# Computed elastic constant C12, Young's modulus and elastic constant C33 of crystals that contain aluminium

The data set covers 11 crystals that contain aluminium. For each crystal it gives elastic constant C12, Young's modulus and elastic constant C33, calculated with PBEsol using the unnamed code.

```
crystal,structure,C12 (GPa),Young's modulus (GPa),C33 (GPa)
TiTa3Al2C2,P3m1,115.0,317.1,325.73
NbAl5Rh4,P4/mmm,120.2,261.6,275.04
Al3AuRu2,P4/mmm,137.7,253.4,330.63
TiNbAl5W,P4/mmm,159.2,163.3,206.84
Ti2Al9Ni2Cu2,P3m1,83.3,160.8,218.87
Al3NiCuPt,P4mm,150.1,149.0,198.95
Al4SbAsP2,R3m,45.5,98.3,142.52
Al5Sb4As,R3m,35.5,76.9,109.35
AlCuTe2,I-42d,46.4,67.0,79.69
AlIn4Sb5,R3m,30.3,56.2,82.80
AlI,NiAs type,4.5,19.0,51.91
```

The Young's modulus ranges from 19.0 GPa for AlI to 317.1 GPa for TiTa3Al2C2. A higher Young's modulus tends to go with a higher elastic constant C33.

TiTa3Al2C2 and Al3AuRu2 are one exception to this. The Young's modulus of TiTa3Al2C2 is higher (317.1 GPa against 253.4 GPa). Its elastic constant C33 is lower (325.73 GPa against 330.63 GPa). For the 3 crystals that contain antimony, the Young's modulus averages 77.1 GPa. For all others it averages 173.9 GPa.